Crystals that contain aluminium: bulk moduli

Using the unnamed code with LDA, the bulk moduli were calculated for 9 crystals that contain aluminium. The table below shows what came out. Unlike the other columns, the mean atomic mass needs no calculation of this kind. We can work it out from the formula alone.

```
crystal  structure  mean atomic mass (u)  bulk modulus (GPa)
TaAl3       I4/mmm                  65.5                 145
PtAl2     fluorite                  83.0                 145
OsAl         Pm-3m                 108.6                 263
AlPd         P2_13                  66.7                 178
FeAl2O4     spinel                  24.8                 217
BaAl4       I4/mmm                  49.1                  58
RuAl     CsCl type                  64.0                 232
Al3Pt2       P-3m1                  94.2                 174
VAl           Cmmm                  39.0                 163
```

Among these crystals, the bulk modulus is highest for OsAl, where it reaches 263 GPa. It is lowest for BaAl4, at 58 GPa. If we compare the mean atomic mass with the bulk modulus, no clear pattern appears. Knowing one of them here does not tell us much about the other.